Crystals that contain oxygen, calculated static permittivity, maximum zone-centre phonon frequency without LO shift and refractive index

Calculations with PBE in VASP gave static permittivity, maximum zone-centre phonon frequency without LO shift and refractive index for 8 crystals that contain oxygen, as tabulated below.

| crystal | static relative permittivity | max. phonon at Γ, no LO shift (cm⁻¹) | long-wavelength refractive index |
|---|---|---|---|
| TiZnO3 (R-3) | 27.9 | 670.9 | 2.41 |
| ZnO (rock salt) | 30.3 | 210.4 | 2.35 |
| Ba2NbAlO6 (Fm-3m) | 32.9 | 720.0 | 2.21 |
| HfO2 (Pbca) | 19.2 | 767.4 | 2.20 |
| LiO (P6_3/mmc) | 10.1 | 799.0 | 1.78 |
| GeSnO4 (I-4) | 5.7 | 818.1 | 1.71 |
| Zr2GeO6 (C2) | 5.6 | 913.6 | 1.69 |
| SiGeO4 (I-4) | 4.6 | 980.9 | 1.57 |

Crystals with a higher refractive index mostly have a lower maximum zone-centre phonon frequency without LO shift. An exception: TiZnO3 has a refractive index of 2.41 against 2.35 for ZnO, so the higher value, but a maximum zone-centre phonon frequency without LO shift of 670.9 cm⁻¹ against 210.4 cm⁻¹, which is higher. The 3 crystals that contain germanium have a mean maximum zone-centre phonon frequency without LO shift of 904.2 cm⁻¹. The others average 633.5 cm⁻¹. Of all entries, SiGeO4 shows the highest maximum zone-centre phonon frequency without LO shift and ZnO the lowest: 980.9 cm⁻¹ against 210.4 cm⁻¹.